# Computed Debye temperature, elastic constant C33, elastic constant C44 and Poisson's ratio for crystals of space group P3m1

All values in the table were calculated with PET-OMat-S using UPET. They cover the Debye temperature, elastic constant C33, elastic constant C44 and Poisson's ratio of 20 crystals of space group P3m1.

| crystal | elastic Debye temperature (K) | C33 (GPa) | C44 (GPa) | Poisson's ratio |
|---|---|---|---|---|
| CdSnSb2 | 152.1 | 60 | 11.3 | 0.34 |
| NiCuSn3 | 134.6 | 74 | 4.0 | 0.43 |
| Al2SbAs | 317.6 | 117 | 27.1 | 0.26 |
| Zn5HgSe2S4 | 275.8 | 117 | 24.6 | 0.30 |
| NiPd2IrSi2 | 288.9 | 127 | 60.5 | 0.37 |
| Al4Ga2SbAs5 | 330.8 | 128 | 30.4 | 0.26 |
| ZnCuS2 | 290.9 | 136 | 17.8 | 0.36 |
| CdAg2Au | 172.0 | 138 | 25.9 | 0.39 |
| MnZnCd2O4 | 285.6 | 148 | 22.6 | 0.39 |
| Ga3InAs2N2 | 252.1 | 153 | 25.4 | 0.36 |
| Al2Ga6AsP7 | 421.4 | 167 | 39.1 | 0.25 |
| TiAl3Cu | 450.7 | 171 | 44.1 | 0.28 |
| NbGe2B | 299.8 | 196 | 30.0 | 0.33 |
| Al3CoAg | 452.1 | 210 | 64.0 | 0.27 |
| TiAlCu | 334.1 | 220 | 34.2 | 0.36 |
| FeNiPt2 | 296.1 | 311 | 42.5 | 0.35 |
| Co5Ni2Pt3 | 320.9 | 323 | 30.3 | 0.36 |
| Co2NiSiGe | 435.6 | 335 | 66.0 | 0.34 |
| TiTa3N2 | 372.2 | 400 | 88.5 | 0.33 |
| TiTaVC3 | 706.5 | 483 | 203.9 | 0.22 |

NiCuSn3 marks the upper end of the Poisson's ratio range with 0.43, and TiTaVC3 the lower end with 0.22. A higher Debye temperature mostly goes with a lower Poisson's ratio. TiAlCu has a higher Debye temperature than Zn5HgSe2S4, 334.1 K against 275.8 K, but a higher Poisson's ratio, 0.36 against 0.30. This runs against the trend.

Not all of these crystals are necessarily accessible in practice. Some have so far only been computed.